### Crystals that contain indium: minimum optical phonon frequency, volume per atom and maximum zone-centre phonon frequency without LO shift

The rows hold 10 crystals that contain indium. Their minimum optical phonon frequency, volume per atom and maximum zone-centre phonon frequency without LO shift are calculated values, obtained with PBEsol in the unnamed code.

| crystal | structure | min. optical phonon at Γ (cm⁻¹) | volume per atom (Å³) | max. phonon at Γ, no LO shift (cm⁻¹) |
|---|---|---|---|---|
| GaIn3Sb4 | R3m | 28.08 | 33.12 | 203.30 |
| InPt7 | Fm-3m | 80.36 | 15.46 | 204.55 |
| AlInSbAs | P3m1 | 40.47 | 28.59 | 335.22 |
| Ga2In2AsP3 | Cm | 49.45 | 23.25 | 350.58 |
| In2CS | P3m1 | 65.26 | 20.58 | 533.25 |
| GaInN2 | R-3m | 128.07 | 10.96 | 563.22 |
| Ga5InAs2N8 | P-42m | −253.82 | 12.80 | 611.79 |
| InAlN2 | P-4m2 | 201.75 | 12.76 | 627.34 |
| Al2InAsN4 | P-42m | 61.12 | 12.70 | 638.75 |
| La2ScInO6 | R-3 | −75.65 | 13.47 | 662.63 |

La2ScInO6 has the highest maximum zone-centre phonon frequency without LO shift in the table, 662.63 cm⁻¹. GaIn3Sb4 has the lowest maximum zone-centre phonon frequency without LO shift, 203.30 cm⁻¹. Sort the rows by volume per atom, and the maximum zone-centre phonon frequency without LO shift mostly falls.

One exception is La2ScInO6. Its volume per atom is larger than that of GaInN2, 13.47 Å³ against 10.96 Å³. Yet its maximum zone-centre phonon frequency without LO shift is higher, 662.63 cm⁻¹ against 563.22 cm⁻¹. Split the table. The 4 crystals that contain nitrogen average 610.27 cm⁻¹ in maximum zone-centre phonon frequency without LO shift, the remaining ones 381.59 cm⁻¹. Negative values in the table mark imaginary frequencies. An imaginary mode means the structure is not stable in this form.